### Point defects in crystals that contain indium compared by distance to the site's neighbours, change in volume per atom and substitution energy

Calculated values of distance to the site's neighbours, change in volume per atom and substitution energy for 13 point defects in crystals that contain indium follow. All runs used r2SCAN in the unnamed plane-wave code.

<table>
<tr><th>crystal</th><th>crystal structure</th><th>defect</th><th>mean distance to neighbours (Å)</th><th>change in volume (%)</th><th>substitution energy (eV)</th></tr>
<tr><td>Sc3InB</td><td>Pm-3m</td><td>N-doped, cell of 35 atoms</td><td>2.27</td><td>-2.2</td><td>-4.170</td></tr>
<tr><td>InN</td><td>wurtzite</td><td>P-doped, cell of 48 atoms</td><td>1.70</td><td>-1.5</td><td>0.183</td></tr>
<tr><td>InAs</td><td>wurtzite</td><td>Ga-doped, cell of 36 atoms</td><td>2.49</td><td>-1.2</td><td>0.009</td></tr>
<tr><td>Sc2InN3</td><td>P-3m1</td><td>Mg-doped, cell of 48 atoms</td><td>2.30</td><td>-0.7</td><td>-1.142</td></tr>
<tr><td>ScInN2</td><td>R-3m</td><td>Mg-doped, +1.6% biaxial strain in the (0001) plane, cell of 28 atoms</td><td>2.32</td><td>-0.6</td><td>-0.825</td></tr>
<tr><td>InTlP2</td><td>Cm</td><td>Cd-doped, −2% biaxial strain in the (11-20) plane, cell of 36 atoms</td><td>2.55</td><td>-0.3</td><td>1.040</td></tr>
<tr><td>Sc4In3N7</td><td>C2/m</td><td>O-doped, cell of 28 atoms</td><td>2.33</td><td>0.0</td><td>-2.285</td></tr>
<tr><td>In7Pd3</td><td>Im-3m</td><td>Pt-doped, cell of 40 atoms</td><td>2.81</td><td>0.0</td><td>-0.246</td></tr>
<tr><td>Ti2InN</td><td>P6_3/mmc</td><td>Cd-doped, cell of 32 atoms</td><td>3.03</td><td>0.1</td><td>0.249</td></tr>
<tr><td>In2Pt</td><td>antifluorite</td><td>Mn-doped, cell of 24 atoms</td><td>2.80</td><td>0.7</td><td>2.199</td></tr>
<tr><td>CuInS2</td><td>P-4m2</td><td>As-doped, cell of 32 atoms</td><td>2.45</td><td>0.9</td><td>1.446</td></tr>
<tr><td>Sc3InN2</td><td>P6_3/mmc</td><td>C-doped, cell of 36 atoms</td><td>2.26</td><td>0.9</td><td>2.526</td></tr>
<tr><td>In2Ge2O7</td><td>C2/m</td><td>Bi-doped, cell of 33 atoms</td><td>2.08</td><td>2.1</td><td>4.093</td></tr>
</table>

- The change in volume per atom is largest for Bi-doped In2Ge2O7 (2.1 %) and smallest for N-doped Sc3InB (-2.2 %).
- The change in volume per atom tends to be larger where the substitution energy is higher.
- Compare P-doped InN and O-doped Sc4In3N7: the substitution energy is 0.183 eV against -2.285 eV, the change in volume per atom -1.5 % against 0.0 %, so P-doped InN combines a higher substitution energy with a change in volume per atom that is smaller.

The defects are neutral, and their energies are for atoms exchanged with the pure elements.